Calculated minimum direct gaps for crystals that contain nitrogen

For 11 crystals that contain nitrogen, the table gives the minimum direct gaps calculated with TPSS in Quantum ESPRESSO. Relaxation of the structures had been done with PBEsol in advance. No calculation is involved in the mean atomic mass, which is taken from the formula.

| crystal | structure | mean atomic mass (u) | minimum direct gap (eV) |
|---|---|---|---|
| Al5BN6 | R3 | 19.1 | 4.5 |
| RbTiCuN2 | P-4m2 | 45.0 | 1.3 |
| BN | zinc blende | 12.4 | 9.3 |
| YSc4AlN6 | Pm | 31.6 | 0.2 |
| CsTiCuN2 | P-4m2 | 54.5 | 1.1 |
| SrMg2N2 | P4mm | 32.8 | 1.5 |
| MgSiN2 | I-42d | 20.1 | 3.8 |
| Li2CN2 | I4/mmm | 10.8 | 4.2 |
| AlN | wurtzite | 20.5 | 4.3 |
| BN | wurtzite | 12.4 | 8.6 |
| Li4PC2N3 | Amm2 | 12.5 | 2.6 |

The largest minimum direct gap in the table belongs to BN (zinc blende) (9.3 eV), the smallest to YSc4AlN6 (0.2 eV). Mean atomic mass and minimum direct gap tend to move in opposite directions here: a larger minimum direct gap mostly comes with a lower mean atomic mass. AlN and Li4PC2N3 go against this tendency. The minimum direct gap of AlN is larger (4.3 eV against 2.6 eV), but its mean atomic mass is higher (20.5 u against 12.5 u).